## Crystals of space group Fmm2: calculated volume per atom, formation energy and density of states near the Fermi level

For 15 crystals of space group Fmm2, the volume per atom, formation energy and density of states near the Fermi level were calculated in VASP at the PBEsol level and are listed below.

```
crystal	volume per atom (Å³)	formation energy (eV/atom)	DOS within 0.2 eV of the Fermi level (states/eV per atom)
Si3Pb	25.56	0.35	0.07
ZnCu2PbSe2S2	21.77	-0.33	0.31
Ag2AuSn3	21.17	-0.01	0.35
Al4P2TeSe	20.81	-0.14	0.31
In2B2SbP3	19.12	0.15	0.40
Al3InAg2	18.33	0.02	0.38
Al3CdPd2	16.72	-0.46	0.40
ZrTa2MoSi2	16.10	-0.57	0.63
NbWMo3	15.79	-0.05	0.50
Al3InCu2	15.68	-0.09	0.35
PtRu7	13.50	0.01	0.85
MnFeCo2Ni	10.63	0.10	1.49
WMo3N4	9.97	-0.49	0.55
Fe3NiB2	8.66	-0.34	0.75
CoNi3B2	8.44	-0.33	0.73
```

By and large, volume per atom decreases as density of states near the Fermi level increases across these crystals. Compare In2B2SbP3 with Al3InCu2. The density of states near the Fermi level of In2B2SbP3 is higher (0.40 states/eV per atom against 0.35 states/eV per atom), yet its volume per atom (19.12 Å³) is larger than that of Al3InCu2 (15.68 Å³). Averaged over the 3 crystals that contain nickel, the density of states near the Fermi level is 0.99 states/eV per atom, against 0.42 states/eV per atom for the rest. Of all entries, MnFeCo2Ni has the highest density of states near the Fermi level at 1.49 states/eV per atom, while Si3Pb has the lowest at 0.07 states/eV per atom.